Indium-doped crystals that contain germanium: distance to the site's neighbours, substitution energy and change in volume per atom

We calculated the distance to the site's neighbours, substitution energy and change in volume per atom of 14 indium-doped crystals that contain germanium. The method was PET-OMAD-S. The calculations ran in UPET.

| crystal | crystal structure | defect | mean distance to neighbours (Å) | substitution energy (eV) | change in volume (%) |
|---|---|---|---|---|---|
| CsGeBr3 | R3m | In-doped, cell of 35 atoms | 2.7809 | −0.264 | −0.59 |
| ZnCu2GeTe4 | I-4 | In-doped, cell of 32 atoms | 2.7993 | 0.396 | 2.01 |
| Si3Ge | R3m | In-doped, +1.5% biaxial strain in the (0001) plane, cell of 28 atoms | 2.5670 | 0.660 | 0.94 |
| NiPt3Si3Ge | Pm | In-doped, cell of 32 atoms | 2.7164 | 0.671 | 1.81 |
| LaIrGe3 | I4mm | In-doped, cell of 25 atoms | 2.5852 | 0.732 | 1.60 |
| SiGe | Pmma | In-doped, cell of 32 atoms | 2.5444 | 0.742 | 1.88 |
| Ti4AlGeC2 | P-6m2 | In-doped, cell of 32 atoms | 2.9352 | 0.872 | 1.60 |
| Si3Ge2 | R-3m | In-doped, cell of 30 atoms | 2.5379 | 0.894 | 1.54 |
| Ge3Sn3N8 | Pm | In-doped, cell of 28 atoms | 2.0751 | 1.068 | 0.60 |
| AlGeP | P3m1 | In-doped, cell of 24 atoms | 2.5675 | 1.209 | 2.05 |
| Si9GeC2 | Cm | In-doped, cell of 24 atoms | 2.1721 | 1.544 | 2.23 |
| SnGeSiC | R3m | In-doped, cell of 28 atoms | 2.1872 | 1.703 | 2.12 |
| GeSiC2 | R3m | In-doped, cell of 28 atoms | 2.1925 | 2.092 | 3.15 |
| Si3Ge3N8 | R-3m | In-doped, cell of 28 atoms | 2.1171 | 6.199 | 4.85 |

- The substitution energy ranges from −0.264 eV for In-doped CsGeBr3 to 6.199 eV for In-doped Si3Ge3N8.
- Crystals with a larger distance to the site's neighbours mostly have a lower substitution energy.
- An exception is In-doped Ti4AlGeC2. Its distance to the site's neighbours of 2.9352 Å is larger than the 2.5670 Å of In-doped Si3Ge. Its substitution energy of 0.872 eV is higher than the 0.660 eV of In-doped Si3Ge.

All defects here carry no charge. The atoms that are added or removed are exchanged with the pure elements.